### Crystals that contain germanium: minimum direct gap and effective electron mass

For 10 crystals that contain germanium, minimum direct gap and effective electron mass were calculated with PBE using VASP 6.6.1. The results are given below. The crystal structures were relaxed with r2SCAN beforehand. Unlike the other columns, the mean atomic mass does not come from the calculations but from the formula.

| crystal | structure | minimum direct gap (eV) | mean atomic mass (u) | electron mass (mₑ) |
|---|---|---|---|---|
| Sc2GeTe2Se2 | I-4m2 | 0.5 | 82.2 | 0.5 |
| Zn4SiGeO8 | I-4 | 2.5 | 35.0 | 0.3 |
| SiGeO4 | P321 | 4.0 | 27.5 | 0.6 |
| GeSnTeSe | R3m | 0.5 | 99.5 | 0.3 |
| Ge3N4 | Fd-3m | 2.3 | 39.1 | 0.4 |
| SiGeO4 | P2_1 | 4.6 | 27.5 | 0.5 |
| Si2GeO6 | C222 | 4.8 | 25.0 | 0.5 |
| Hf3GeO8 | P312 | 4.6 | 61.3 | 0.7 |
| Si3GeO8 | P312 | 4.8 | 23.7 | 0.7 |
| SiGeO4 | Fmmm | 4.2 | 27.5 | 0.5 |

A larger minimum direct gap mostly goes with a lower mean atomic mass in this table. Hf3GeO8 and SiGeO4 (P321) do not follow this tendency. Hf3GeO8 has the larger minimum direct gap (4.6 eV against 4.0 eV), but its mean atomic mass is higher (61.3 u against 27.5 u). The mean minimum direct gap is 4.2 eV among the 7 crystals that contain oxygen and 1.1 eV among the rest.